For 13 crystals that contain aluminium, the densities of states near the Fermi level were obtained from r2SCAN calculations in GPAW 26.7.0 and are collected in the following table. The crystal structures had been relaxed beforehand with PBEsol. The mean atomic mass was obtained from the formula and not from the calculations.

```
crystal	structure	mean atomic mass (u)	DOS within 0.2 eV of the Fermi level (states/eV per atom)
Ta2AlGa	Pmmm	114.7	0.347
Al3Ag	Cmmm	47.2	0.336
Al2Ni	CdI2 type	37.6	0.390
Al2GaAs3	Immm	58.1	0.436
SrAl2	cubic Laves	47.2	0.434
Sc2TaVAl2As2	Pm	65.7	0.302
AlCd3Ni3As	Pmm2	76.9	0.353
Al2CoCu	P2/m	44.1	0.516
ScAl3	Cu3Au type	31.5	0.286
TiAl2Cu	P4/mmm	41.3	0.424
Al3SbAs4	P-43m	62.8	0.225
AlRu2W	Heusler	103.2	1.006
Al3Cu2Ir	Cmmm	66.7	0.221
```

Among the crystals considered, AlRu2W has the highest density of states near the Fermi level, at 1.006 states/eV per atom, while the lowest density of states near the Fermi level, 0.221 states/eV per atom, is obtained for Al3Cu2Ir. For the crystals in the table, the mean atomic mass gives no clear indication of the density of states near the Fermi level.